The calculations used MACE-MPA-0 as implemented in MACE. They were carried out for 7 crystals of space group R-3m. The table gives the resulting longitudinal speed of sound, transverse speed of sound and Poisson's ratio. Unlike the other columns, the mean atomic mass is fixed by the formula.

```
crystal   longitudinal speed of sound (km/s)  mean atomic mass (u)  transverse speed of sound (km/s)  Poisson's ratio
V2Ir3Ru3                                6.14                   123                               3.5             0.26
ScGaN2                                  7.55                    36                               4.1             0.29
Ti2FePt3                                4.97                   123                               2.6             0.30
In2SbP                                  3.63                    96                               1.9             0.32
TaNb                                    4.87                   137                               2.2             0.37
CuBiO2                                  3.90                    76                               1.7             0.39
Ni3PtSi8                                5.86                    50                               2.5             0.39
```

The Poisson's ratio and the transverse speed of sound tend to move in opposite directions. This holds for most entries. An exception appears with Ni3PtSi8 and In2SbP. With 0.39, Ni3PtSi8 has the higher Poisson's ratio, while In2SbP has 0.32. The transverse speed of sound of Ni3PtSi8, 2.5 km/s, is higher than the 1.9 km/s of In2SbP.